Calculations with PBE in the unnamed code provide the work function and net spin moment per atom of the 12 films that contain silver gathered in the table below.

```
crystal             crystal structure                     film  work function (eV)  net moment per atom (μB)
Co3Ag2Ru(11-20)                     –   8 Å, Ru at the surface                4.18                      1.28
Co3Ag2Pd(11-20)                     –   8 Å, Pd at the surface                4.43                      0.95
CoAg(11-20)                         –   8 Å, Ag at the surface                4.17                      0.88
CrAgTe2(11-20)                    R3m                    8.2 Å                4.76                      0.75
GaCoAgO3(100)                  Pmn2_1                    4.0 Å                4.24                      0.52
Ni2AgAu(010)                     C2/m                    6.9 Å                4.64                      0.27
Ti3Ag2PdGe3(10-10)                  –  12 Å, Pd at the surface                3.76                      0.14
TiAgGe(10-10)                   P-62m                   17.5 Å                3.86                      0.09
Ti3ZnAg2Ge3(10-10)                  –  12 Å, Zn at the surface                4.06                      0.08
Mg2Ti2InTlAg2(110)                  –  10 Å, In at the surface                4.09                      0.07
Mg2Ti2TlAg2Pb(110)                  –  10 Å, Pb at the surface                3.98                      0.05
Ti3TlAg2Ge3(10-10)                  –  12 Å, Tl at the surface                3.54                      0.02
```

- The largest net spin moment per atom in the table belongs to Co3Ag2Ru(11-20) and the smallest to Ti3TlAg2Ge3(10-10), the two values being 1.28 μB and 0.02 μB.
- The net spin moment per atom and the work function tend to go together: where the net spin moment per atom is larger, the work function is mostly larger as well.
- Compare Co3Ag2Ru(11-20) and CrAgTe2(11-20). Although the net spin moment per atom of Co3Ag2Ru(11-20) is larger (1.28 μB against 0.75 μB), its work function (4.18 eV) is smaller than the 4.76 eV of CrAgTe2(11-20).
- A mean net spin moment per atom of 0.91 μB is found for the 4 crystals that contain cobalt, and of 0.18 μB for the rest.